Arsenic-doped crystals: gap between filled and empty levels and substitution energy

This table collects calculated gap between filled and empty levels and substitution energy for 9 arsenic-doped crystals, obtained with LDA as implemented in Quantum ESPRESSO.

| crystal | crystal structure | defect | gap between filled and empty levels (eV) | substitution energy (eV) |
|---|---|---|---|---|
| ZrGeO4 | F222 | As-doped, +1.5% biaxial strain in the (110) plane, cell of 30 atoms | 0.33 | 7.4 |
| SiGe | P3m1 | As-doped, cell of 36 atoms | 0.00 | 0.5 |
| AlGa4P5 | R3m | As-doped, cell of 30 atoms | 1.40 | 0.3 |
| AlGaPN | P3m1 | As-doped, −1% biaxial strain in the (0001) plane, cell of 32 atoms | 0.00 | 0.7 |
| Ge7Sn | P3m1 | As-doped, cell of 32 atoms | 0.00 | 0.4 |
| NbAlO4 | Cmmm | As-doped, cell of 24 atoms | 0.05 | 8.5 |
| Mg3SeS2 | C2/m | As-doped, +2% biaxial strain in the (11-20) plane, cell of 24 atoms | 0.00 | 3.2 |
| Al2Ga2SbP3 | R3m | As-doped, cell of 32 atoms | 0.29 | −1.0 |
| AlN | wurtzite | As-doped, cell of 36 atoms | 2.84 | 5.7 |

Between gap between filled and empty levels and substitution energy, the table shows no evident trend. Taking only the 3 crystals that contain gallium, the mean substitution energy comes to 0.0 eV. The remaining crystals give 4.3 eV.